Below are calculated volume per atom and density for 13 crystals of space group P6_3/mmc. The method throughout is PBE, and the code is VASP 6.6.1. Unlike the other columns, the mean atomic mass is simply worked out from the formula. Keep in mind that volumes from PBE are usually slightly larger than measured ones, which makes the densities slightly too low.

| crystal | volume per atom (Å³) | mean atomic mass (u) | density (g/cm³) |
|---|---|---|---|
| Fe2Pt | 13.56 | 102.26 | 12.52 |
| RhRu2 | 13.86 | 101.68 | 12.18 |
| Ta3Cd | 18.80 | 163.81 | 14.47 |
| CaScBe2 | 21.11 | 25.76 | 2.03 |
| GeSe2 | 22.49 | 76.86 | 5.67 |
| Li3GaC | 14.19 | 20.51 | 2.40 |
| FeSi3 | 12.94 | 35.02 | 4.50 |
| CuF | 12.72 | 41.27 | 5.39 |
| Rh4Ir | 14.21 | 120.77 | 14.11 |
| CdS | 24.92 | 72.23 | 4.81 |
| LiRe3 | 13.94 | 141.39 | 16.84 |
| Ca3TlRh | 30.29 | 85.50 | 4.69 |
| BaFeO3 | 13.71 | 48.23 | 5.84 |

Knowing the volume per atom of a crystal here does not tell you much about its density. We get the density by dividing the mean atomic mass in u by the volume per atom in Å³. The factor 1.6605 converts the result to g/cm³.